## Effective hole mass, band gap, effective electron mass and mean nearest-neighbour distance of crystals that contain germanium

Listed below are the effective hole mass, band gap, effective electron mass and mean nearest-neighbour distance of 10 crystals that contain germanium. All values were obtained from calculations with r2SCAN+rVV10 in the unnamed code.

| crystal | structure | hole mass (mₑ) | band gap (eV) | electron mass (mₑ) | mean nearest-neighbour distance (Å) |
|---|---|---|---|---|---|
| ZnGeSn2O4 | Pm | 0.55 | 0.5 | 0.55 | 2.0265 |
| SiGeS4 | P-4m2 | 0.98 | 1.7 | 0.43 | 2.1928 |
| Si3GeSn2C6 | P-62m | 0.58 | 1.0 | 0.39 | 1.8656 |
| Ba2ZrGeO6 | Amm2 | 1.52 | 2.9 | 0.38 | 2.0818 |
| Ge2Sn2Se3S | Pm | 0.43 | 1.0 | 0.32 | 2.5812 |
| GeSnS2 | P4mm | 0.31 | 0.3 | 0.30 | 2.5863 |
| SiGeSn2O8 | Cmmm | 1.38 | 2.4 | 0.26 | 1.8546 |
| HfGeSn2O8 | Pmm2 | 1.71 | 1.5 | 0.26 | 1.9716 |
| Zn2GeSnO6 | R3 | 2.20 | 2.6 | 0.24 | 1.9394 |
| GeS2 | P6_222 | 1.25 | 1.3 | 0.21 | 2.2306 |

Crystals with a larger band gap mostly have a larger effective hole mass as well. SiGeSn2O8 and HfGeSn2O8 run against this tendency. Although SiGeSn2O8 has the larger band gap (2.4 eV, compared with 1.5 eV for HfGeSn2O8), its effective hole mass of 1.38 mₑ is smaller than the 1.71 mₑ of HfGeSn2O8.